**Table of outward shift of the neighbours and maximum shift of a host atom for point defects in crystals that contain carbon**

LAMMPS 22 Jul 2025 was used with Tersoff for all entries. The table holds outward shift of the neighbours and maximum shift of a host atom. It covers 14 point defects in crystals that contain carbon.

```
crystal  crystal structure                                                                                      defect  mean outward shift of neighbours (Å)  max. shift of a host atom (Å)
Si5C3                   Cm                                                  Si vacancy (next to 4 C), cell of 31 atoms                                 0.499                           0.55
Si3C                  P3m1                                                  Si vacancy (next to 1 C), cell of 35 atoms                                 0.447                           0.47
Si15C                 Amm2                                                 Si vacancy (site 8 of 11), cell of 31 atoms                                 0.391                           0.59
Si11C                   Pm                                                 Si vacancy (site 8 of 11), cell of 23 atoms                                 0.341                           0.55
SiC2                  P3m1  Si-on-C antisite (site 3 of 4), −1.2% biaxial strain in the (0001) plane, cell of 24 atoms                                 0.323                           0.33
Si3C5                P-43m                                                   C vacancy (next to 1 C), cell of 31 atoms                                 0.286                           0.29
SiC7                 P-42m            C vacancy (site 2 of 3), −1% biaxial strain in the (001) plane, cell of 31 atoms                                 0.268                           0.27
SiC                 P6_3mc  Si-on-C antisite (site 1 of 2), +3.6% biaxial strain in the (0001) plane, cell of 32 atoms                                 0.155                           0.19
Si7C                    Cm        Si vacancy (site 6 of 7), −0.75% biaxial strain in the (001) plane, cell of 31 atoms                                 0.084                           0.53
Si2C                  Imm2                                                 Si vacancy (next to 4 Si), cell of 29 atoms                                -0.049                           0.30
Si9C                   R3m                                                  Si vacancy (site 8 of 9), cell of 39 atoms                                -0.115                           0.13
Si5C                 I-4m2                                                  Si vacancy (site 2 of 3), cell of 53 atoms                                -0.350                           0.45
Si4C                  C2/m                                                  Si vacancy (site 2 of 4), cell of 29 atoms                                -0.366                           0.66
Si3C2                 R-3m                                            C-on-Si antisite (next to 1 C), cell of 40 atoms                                -0.442                           0.44
```

The top value of the maximum shift of a host atom belongs to the Si vacancy in Si4C: 0.66 Å. The bottom value belongs to the Si vacancy in Si9C: 0.13 Å. In this set, the maximum shift of a host atom does not follow the outward shift of the neighbours in any clear way.